For 15 crystals of two elements, the band gaps were computed with LDA using Elk 10.4.9, and the results are collected in the following table. These calculations start from structures relaxed with a different method, rev-vdW-DF2. The mean atomic mass in the table is not a calculated result but follows from the chemical formula.

| crystal | mean atomic mass (u) | band gap (eV) |
|---|---|---|
| HfSe2 (CdI2 type) | 112 | 0.245 |
| Ba2N (R-3m) | 96 | 0.000 |
| HgCl2 (R-3m) | 90 | 1.704 |
| BaO (P4/nmm) | 77 | 3.457 |
| PtS2 (CdI2 type) | 86 | 0.147 |
| CdS (P3_221) | 72 | 0.735 |
| PbSe (Cmcm) | 143 | 0.630 |
| GeS (rock salt) | 52 | 0.000 |
| SnO (P4/nmm) | 67 | 0.188 |
| CoI2 (CdI2 type) | 104 | 0.000 |
| MnCl2 (CdI2 type) | 42 | 1.243 |
| WSe2 (R3m) | 114 | 0.964 |
| Sr2N (R-3m) | 63 | 0.000 |
| SiSe2 (P6_3/mmc) | 62 | 0.000 |
| ZnO (wurtzite) | 41 | 0.701 |

Separating the 3 crystals that contain oxygen from the others gives mean band gaps of 1.449 eV and 0.472 eV, respectively. No tendency linking the band gap to the mean atomic mass could be identified from these data. The band gaps given by LDA are typically below the measured values.